### Calculated formation energy, minimum optical phonon frequency, elastic constant C11 and volume per atom of crystals that contain platinum

The table below lists formation energy, minimum optical phonon frequency, elastic constant C11 and volume per atom for 13 crystals that contain platinum. All values were calculated at the PET-OMat-S level with UPET.

```
crystal        structure  formation energy (eV/atom)  min. optical phonon at Γ (cm⁻¹)  C11 (GPa)  volume per atom (Å³)
Fe2Ni5Pt          P4/mmm                       -0.12                              121      203.9                11.716
MnFe6CoPt2          P4mm                       -0.06                               57      264.4                12.420
CoNiPdPt            P4mm                       -0.04                               92      316.0                13.299
LiTiFePt           F-43m                       -0.38                              149      136.3                13.316
Fe2Co2Pt3           I4mm                       -0.11                               57      305.7                13.348
Cu3Pt2              R-3m                       -0.05                               45      317.4                13.601
Ti2CoPt           P4/mmm                       -0.59                              113      183.6                14.596
MnCoPt6           P4/mmm                       -0.21                               73      269.0                14.897
PtIrMo6             Pm-3                       -0.12                               93      390.2                15.551
TaAl2Pt           I4/mmm                       -0.31                               56      226.4                15.945
ScPt5             P6/mmm                       -0.50                              -76      266.0                17.888
PtS             P4_2/mmc                       -0.44                              106      168.5                19.015
Mg2Pt       antifluorite                       -0.63                              188      104.9                20.670
```

The elastic constant C11 and the formation energy broadly rise together: a higher elastic constant C11 usually comes with a higher formation energy. ScPt5 and Fe2Ni5Pt do not follow this tendency. ScPt5 has the higher elastic constant C11 (266.0 GPa against 203.9 GPa), but its formation energy (-0.50 eV/atom) is lower than that of Fe2Ni5Pt (-0.12 eV/atom). MnFe6CoPt2 (elastic constant C11 264.4 GPa) and ScPt5 (elastic constant C11 266.0 GPa) are nearly matched in elastic constant C11. Their formation energies, -0.06 eV/atom and -0.50 eV/atom, are not.

Negative entries in the phonon frequency table denote imaginary frequencies. Their presence shows that the structure is not stable in this form.